# Properties of crystals of space group Pm-3n that contain molybdenum: lattice parameter a and maximum zone-centre phonon frequency without LO shift

For 6 crystals of space group Pm-3n that contain molybdenum, the lattice parameter a and maximum zone-centre phonon frequency without LO shift were computed with PBEsol using VASP, and the results are given in the table.

| crystal | a (Å) | max. phonon at Γ, no LO shift (cm⁻¹) |
|---|---|---|
| AlMo3 | 4.92 | 352.98 |
| AgMo3 | 4.99 | 231.03 |
| OsMo3 | 4.94 | 294.57 |
| GaMo3 | 4.92 | 294.26 |
| TaMo3 | 5.06 | 257.46 |
| Mo3Si | 4.86 | 338.92 |

At 352.98 cm⁻¹, AlMo3 has the highest maximum zone-centre phonon frequency without LO shift in the table, and AgMo3, at 231.03 cm⁻¹, has the lowest. A higher maximum zone-centre phonon frequency without LO shift tends to go with a smaller lattice parameter a, although the relation is not strict. Compared with Mo3Si, AlMo3 has a higher maximum zone-centre phonon frequency without LO shift (352.98 cm⁻¹ versus 338.92 cm⁻¹) but a larger lattice parameter a (4.92 Å versus 4.86 Å), contrary to the general pattern.